Calculated minimum direct gaps of crystals that contain phosphorus

The table lists the minimum direct gaps of 7 crystals that contain phosphorus, calculated with HSEsol in VASP 6.6.1. Before these calculations, the structures were relaxed with PBE+D3(BJ). The mean atomic mass is not a calculated result. It follows from the formula.

\begin{tabular}{lrr}
\hline
crystal & mean atomic mass (u) & minimum direct gap (eV) \\
\hline
Zn2PBr (R3m) & 60 & 0.68 \\
CuSbPCl (P3m1) & 63 & 1.40 \\
CuBiPCl (P3m1) & 85 & 1.78 \\
B2PN (P-6m2) & 17 & 0.76 \\
Zn2PCl (P3m1) & 49 & 0.30 \\
SiPbP2 (P3m1) & 74 & 1.59 \\
B4PN3 (P-6m2) & 15 & 0.39 \\
\hline
\end{tabular}

The largest minimum direct gap belongs to CuBiPCl (1.78 eV), the smallest minimum direct gap to Zn2PCl (0.30 eV). A larger minimum direct gap generally goes with a higher mean atomic mass. B2PN and Zn2PBr run against this tendency. B2PN has the larger minimum direct gap, 0.76 eV against 0.68 eV, but its mean atomic mass, 17 u, is lower than the 60 u of Zn2PBr.